For 19 crystals that contain cadmium, the mean nearest-neighbour distance and formation energy were determined by calculation. The method was PET-OMAD-S and the code was UPET. Values of the mean atomic mass are derived from the formula rather than from the calculations.

| crystal | mean atomic mass (u) | mean nearest-neighbour distance (Å) | formation energy (eV/atom) |
|---|---|---|---|
| Zn2Cd2TeSeS2 (Fmm2) | 78.3 | 2.45 | -0.58 |
| CdPbTeS (R3m) | 119.8 | 2.87 | -0.40 |
| BeCd4Te3Se2 (Imm2) | 99.9 | 2.63 | -0.42 |
| Mg3CdTe2Se2 (Pm) | 74.8 | 2.63 | -0.85 |
| CdAs (Pbca) | 93.7 | 2.54 | -0.05 |
| Ca2MgCd3Sb4 (Cm) | 92.9 | 2.92 | -0.53 |
| CdBi2 (I4_122) | 176.8 | 2.95 | 0.11 |
| Cd3Pt3Sn2 (Pm) | 145.0 | 2.71 | -0.29 |
| Na2Cd3Se4 (P-43m) | 77.7 | 2.70 | -0.67 |
| Cd4SeS3 (P-43m) | 78.1 | 2.54 | -0.61 |
| Cd6SeS5 (P-3m1) | 76.1 | 2.71 | -0.53 |
| MgCd2TeS2 (P3m1) | 73.5 | 2.56 | -0.73 |
| Cs2CdSnCl6 (P4/mmm) | 71.0 | 2.84 | -1.50 |
| CsCdSb (P4/nmm) | 122.4 | 3.21 | -0.42 |
| MgCd3Te4 (Cm) | 109.0 | 2.80 | -0.49 |
| Cd4TeSeS2 (Pmmm) | 90.0 | 2.77 | -0.40 |
| Cd2SnPb2S5 (R3m) | 91.8 | 2.81 | -0.52 |
| Cd5SeS4 (I-4m2) | 76.9 | 2.54 | -0.62 |
| Cd2HgSeS2 (P3m1) | 94.8 | 2.55 | -0.46 |

A higher formation energy is, for the most part, accompanied by a higher mean atomic mass. Comparing CdAs with CsCdSb illustrates a departure from the trend. With a formation energy of -0.05 eV/atom against -0.42 eV/atom, CdAs might be expected to follow the pattern, yet its mean atomic mass of 93.7 u is lower than the 122.4 u found for CsCdSb. Likewise, Cd4TeSeS2 exceeds MgCd3Te4 in formation energy, with a higher value of -0.40 eV/atom against -0.49 eV/atom, whilst its mean atomic mass of 90.0 u is lower than the 109.0 u obtained for MgCd3Te4. The formation energy is highest for CdBi2, at 0.11 eV/atom, and lowest for Cs2CdSnCl6, at -1.50 eV/atom.